Computed density, volume per atom and minimum direct gap of crystals of space group R3m

Here we gather the calculated density, volume per atom and minimum direct gap of 11 crystals of space group R3m. Every value was obtained with PBEsol using Quantum ESPRESSO.

```
crystal      density (g/cm³)  volume per atom (Å³)  minimum direct gap (eV)
CaHfO2F2                6.63                12.054                    4.676
AlAgS2                  4.59                17.998                    1.726
Zr4NiPt3Ge4             9.71                18.526                    1.273
BaMgSO                  4.44                19.614                    2.518
LaCuNCl                 4.65                22.485                    2.115
KTaS3                   4.66                22.549                    1.319
BaPH                    3.96                23.649                    1.022
AlGaSbP                 4.23                24.490                    0.378
Pb7Se3S4                8.05                26.756                    0.174
ZnCd4Te3Se2             5.74                30.540                    0.182
GePb4Te4Se              8.05                30.754                    0.469
```

A general trend links the two properties, in that a larger minimum direct gap usually comes with a smaller volume per atom. BaMgSO and AlAgS2 run against this tendency. BaMgSO has the larger minimum direct gap (2.518 eV against 1.726 eV), while its volume per atom of 19.614 Å³ is larger than the 17.998 Å³ of AlAgS2.